# Calculated gap between filled and empty levels and maximum atomic spin moment of iron-doped crystals

Calculations with HSE06 in the unnamed code provided the gap between filled and empty levels and maximum atomic spin moment of the 12 iron-doped crystals in the table.

| crystal | crystal structure | defect | gap between filled and empty levels (eV) | max. spin moment of an atom (μB) |
|---|---|---|---|---|
| B | R-3m | Fe-doped, cell of 48 atoms | 1.1 | 0.849 |
| Y2Si2O7 | C2/m | Fe-doped, cell of 33 atoms | 2.2 | 3.213 |
| SiO2 | P3_221 | Fe-doped, cell of 27 atoms | 2.3 | 3.234 |
| Ge3N4 | P6_3/m | Fe-doped, cell of 42 atoms | 0.9 | 3.313 |
| BaSi2 | Pnma | Fe-doped, cell of 48 atoms | 0.7 | 3.320 |
| CdGeP2 | I-42d | Fe-doped, cell of 32 atoms | 1.5 | 3.510 |
| Cu2ZnSnS4 | I-4 | Fe-doped, cell of 32 atoms | 1.4 | 3.527 |
| MgZn6Te2Se5 | R3m | Fe-doped, cell of 42 atoms | 1.1 | 3.570 |
| Mg2AlAgS4 | I-42m | Fe-doped, cell of 64 atoms | 3.3 | 3.578 |
| BN | wurtzite | Fe-doped, cell of 72 atoms | 3.0 | 3.622 |
| Ga7SbAs3P3 | Imm2 | Fe-doped, cell of 28 atoms | 0.5 | 3.820 |
| In2S3 | R-3c | Fe-doped, cell of 40 atoms | 1.6 | 4.036 |

Sorting the crystals by maximum atomic spin moment does not produce any clear ordering in gap between filled and empty levels.